Using VASP and PBEsol, we obtained the mean nearest-neighbour distance and band gap of 9 films that contain oxygen, listed in the table that follows.

| crystal | crystal structure | film | mean nearest-neighbour distance (Å) | band gap (eV) |
|---|---|---|---|---|
| CO2(0001) | – | 8 Å, O at the surface | 1.334 | 5.29 |
| RbO2(100) | – | 10 Å, Rb at the surface | 1.806 | 0.00 |
| GeSnO4(001) | I4_1/a | 5.4 Å | 1.837 | 1.40 |
| AlInCu2O4(11-20) | R-3m | 6.1 Å | 1.860 | 0.35 |
| RuO2(001) | rutile | 4.6 Å | 1.863 | 0.00 |
| TiO2(001) | – | 7 Å, Ti at the surface | 1.866 | 1.54 |
| MgNb2O5(001) | Cmcm | 14.7 Å | 1.935 | 0.00 |
| MgZn2O3(10-10) | – | 10 Å, Zn at the surface | 1.974 | 0.00 |
| Mg4ZnO5(110) | I4/mmm | 8.5 Å | 2.096 | 2.56 |

Looking at the mean nearest-neighbour distance, the largest value belongs to Mg4ZnO5(110) (2.096 Å) and the smallest to CO2(0001) (1.334 Å). The band gap and the mean nearest-neighbour distance do not appear to be related in any systematic way here.